The ionisation energy, band gap and electron affinity of films that contain oxygen, calculated

This table holds ionisation energy, band gap and electron affinity of 11 films that contain oxygen, all worked out by calculation in SIESTA 5.4.2 with LDA. The structures had been relaxed beforehand with PBE.

```
crystal	crystal structure	film	ionisation energy (eV)	band gap (eV)	electron affinity (eV)
HfO2(001)	P2_1/c	7.9 Å	7.4	4.10	3.3
Sc2Si2O7(110)	C2/m	15.4 Å	7.4	3.81	3.6
YNbO4(001)	P2/c	10.6 Å	7.4	3.40	4.0
TiWO5(100)	Pmn2_1	5.7 Å	7.3	1.70	5.6
Al2O3(0001)	R-3c	10.9 Å	6.9	4.81	2.1
LiNbO3(11-20)	R3c	10.4 Å	6.9	3.00	3.9
TaNbO5(010)	P2_1/m	3.9 Å	6.9	2.57	4.3
ZnBeO2(110)	I-42d	7.6 Å	6.7	2.69	4.0
Ta2O5(010)	Pmmn	6.6 Å	5.8	1.74	4.1
ZrTiPb2O6(010)	Amm2	16.1 Å	5.5	2.36	3.1
MgO(11-20)	P6_3/mmc	8.8 Å	5.5	3.10	2.4
```

At the top of the range in electron affinity stands TiWO5(100), with 5.6 eV. At the bottom stands Al2O3(0001), with 2.1 eV. Broadly, as the electron affinity rises here, the band gap falls. YNbO4(001) goes against this. Its electron affinity is larger than that of ZrTiPb2O6(010) (4.0 eV against 3.1 eV), yet its band gap is larger (3.40 eV against 2.36 eV).